For 6 crystals of space group P-4m2, the band gaps were calculated with LDA, using PySCF. The results are gathered in the table below. These calculations start from structures that had been relaxed with PBE+D3(BJ), not with the method used for the values themselves. Unlike the other columns, the mean atomic mass does not come from the calculations but from the formula of each crystal.

```
crystal   band gap (eV)  mean atomic mass (u)
Bi2SCl2O          0.939                  89.5
Bi2SBr2O          0.904                 104.3
InCuTe2           0.000                 108.4
CuSbTe2           0.000                 110.1
HgICl             0.602                 121.0
CuBiTe2           0.000                 131.9
```

The mean atomic mass and the band gap tend to move in opposite directions: where the mean atomic mass is higher, the band gap is mostly smaller. The tendency is not without exceptions. Compare HgICl with InCuTe2: the mean atomic mass of HgICl, 121.0 u, is higher than the 108.4 u of InCuTe2, and yet the band gap of HgICl, 0.602 eV, is larger than that of InCuTe2, 0.000 eV. On average, the band gap is 0.000 eV for the 3 crystals that contain tellurium and 0.815 eV for the rest.